## Calculated mean nearest-neighbour distance, formation energy and density for crystals of space group P-3m1

Here we collect 9 crystals of space group P-3m1 and list their mean nearest-neighbour distance, formation energy and density. All values were calculated with optB86b-vdW, using VASP.

<table>
<tr><th>crystal</th><th>mean nearest-neighbour distance (Å)</th><th>formation energy (eV/atom)</th><th>density (g/cm³)</th></tr>
<tr><td>Hf2TaC3</td><td>2.2729</td><td>-0.983</td><td>13.31</td></tr>
<tr><td>ZnGa2Ni</td><td>2.4223</td><td>-0.155</td><td>6.85</td></tr>
<tr><td>Cr6GeSn</td><td>2.4618</td><td>0.178</td><td>7.99</td></tr>
<tr><td>CuPtSn2</td><td>2.6836</td><td>-0.346</td><td>10.46</td></tr>
<tr><td>AgPtSn2</td><td>2.7650</td><td>-0.309</td><td>10.31</td></tr>
<tr><td>AuPtSn2</td><td>2.7660</td><td>-0.382</td><td>12.09</td></tr>
<tr><td>Mn3CdTe4</td><td>2.8775</td><td>-0.081</td><td>6.72</td></tr>
<tr><td>Y3Mg2Zn</td><td>3.1632</td><td>-0.171</td><td>4.20</td></tr>
<tr><td>Y3Mg2Al</td><td>3.1830</td><td>-0.235</td><td>3.75</td></tr>
</table>

If we sort the table by formation energy, Cr6GeSn comes out on top with 0.178 eV/atom and Hf2TaC3 at the bottom with -0.983 eV/atom. Here density and formation energy tend to go in opposite directions: where the density is higher, the formation energy is mostly lower. Cr6GeSn and Y3Mg2Al run against this: Cr6GeSn has the higher density (7.99 g/cm³ against 3.75 g/cm³), yet its formation energy is higher (0.178 eV/atom against -0.235 eV/atom). Going down a group in CuPtSn2 -0.346 eV/atom, AgPtSn2 -0.309 eV/atom, AuPtSn2 -0.382 eV/atom does not give a steady trend in the formation energy.